For 8 crystals of space group P-6m2, the elastic constant C44, volume per atom and elastic constant C33 were calculated with PET-OMat-S using UPET, and the results are collected in the following table.

```
crystal,C44 (GPa),volume per atom (Å³),C33 (GPa)
TaNbGa2N4,136,10.34,566
Cr4GaTlC2,85,12.30,249
GaFe6Sn,51,13.13,234
VCo2Pd2Ge,24,13.58,287
Ti4ZnSnC2,64,14.49,204
Rb2HfCdS4,5,32.26,15
Rb2HfCdSe4,7,35.75,15
Rb2HfCdTe4,6,42.70,14
```

A higher elastic constant C44 usually goes together with a smaller volume per atom in this table. A case that does not fit is that of Ti4ZnSnC2 and GaFe6Sn. The elastic constant C44 is 64 GPa for Ti4ZnSnC2 and 51 GPa for GaFe6Sn, and the volume per atom is 14.49 Å³ and 13.13 Å³, so the crystal with the higher elastic constant C44 here has the larger volume per atom.